The table lists 11 crystals of space group Amm2 with their density of states near the Fermi level and maximum atomic spin moment. All values were calculated with LDA in VASP.

```
crystal     DOS within 0.2 eV of the Fermi level (states/eV per atom)  max. spin moment of an atom (μB)
VWO5                                                            0.430                               0.5
FePtB2                                                          0.526                               0.0
YV2CoH6                                                         0.547                               0.4
FePdB2                                                          0.558                               0.9
YFe2CoH6                                                        0.632                               1.4
FeCoB2                                                          0.676                               0.0
Zr2VRu3Si3                                                      0.691                               0.0
TaCo4Ni2Mo                                                      0.868                               0.1
Co5IrW2                                                         0.921                               0.0
Co2Ru                                                           1.340                               1.0
ErV2CoH6                                                        1.445                               2.5
```

In this table, the density of states near the Fermi level and the maximum atomic spin moment show no clear relation. The mean maximum atomic spin moment is 1.4 μB for the 3 crystals that contain hydrogen, and 0.3 μB for the rest.

Not every crystal here may be possible to make. Calculations of this kind cannot tell, and some are known only on paper.